Calculated volume per atom and bulk modulus of crystals that contain nitrogen

The table below lists the volume per atom and bulk modulus of 14 crystals that contain nitrogen, as calculated with MACE-MPA-0 in MACE. The mean atomic mass is included for reference. It is obtained from the formula, not from the calculations.

```
crystal      structure  volume per atom (Å³)  bulk modulus (GPa)  mean atomic mass (u)
Si5SnN8             Pm                11.496                 176                    27
Sc3AlN4           Pmmm                10.816                 214                    27
Ti2N2O          I4/mmm                14.480                 148                    28
Sc3Al2GaN6        C2/m                10.435                 207                    29
Sc4TiPN4            Cm                12.328                 133                    31
YSc2Al2GaN6         C2                10.855                 193                    32
Sc4AlInN6         Cmmm                11.333                 196                    34
Y2Sc2AlN5          R3m                12.193                 185                    36
ZrHfTi4N6           C2                10.470                 251                    45
Si2PbN4             Cc                12.091                 162                    46
Hf2Ti2VN5         C2/m                10.418                 238                    57
Hf2SiN4         spinel                11.550                 259                    63
Ta3Nb5N8         P-6m2                10.911                 405                    70
Ta2WMoN4          Pmm2                10.380                 430                    87
```

As a rule, the crystals with the higher bulk modulus are those with the smaller volume per atom. This does not hold for Hf2SiN4 and Sc3Al2GaN6. The bulk modulus of Hf2SiN4 is higher (259 GPa against 207 GPa), but its volume per atom is larger (11.550 Å³ against 10.435 Å³).

A further exception is given by Ta3Nb5N8 and Hf2Ti2VN5. The higher bulk modulus is found for Ta3Nb5N8 (405 GPa against 238 GPa), yet its volume per atom (10.911 Å³) is larger than that of Hf2Ti2VN5 (10.418 Å³). The bulk modulus ranges from 133 GPa for Sc4TiPN4 to 430 GPa for Ta2WMoN4.